# Table of transverse speed of sound and minimum optical phonon frequency for crystals that contain aluminium

Below you will find 9 crystals that contain aluminium, each with its transverse speed of sound and minimum optical phonon frequency as calculated in the unnamed code with PBEsol.

```
crystal	transverse speed of sound (km/s)	min. optical phonon at Γ (cm⁻¹)
AlCuPd2 (I4/mmm)	2.629	120.82
AlInIr6 (P4/mmm)	2.362	69.56
AlGaInSb3 (Cm)	2.258	44.63
Y2ScAlO6 (C2/m)	3.864	34.49
AlCuRu2 (Heusler)	3.283	156.69
Al4CoNiRu2 (I4/mmm)	3.929	146.25
La2ScAlO6 (C2/m)	3.728	83.88
Al3AsN2 (I-4m2)	3.676	130.63
Al5Co2NiIr2 (P2/m)	3.323	112.10
```

In this table the transverse speed of sound and the minimum optical phonon frequency show no clear relation to each other. Y2ScAlO6 and Al4CoNiRu2 have nearly the same transverse speed of sound (3.864 km/s and 3.929 km/s), but their minimum optical phonon frequency differs clearly: 34.49 cm⁻¹ against 146.25 cm⁻¹.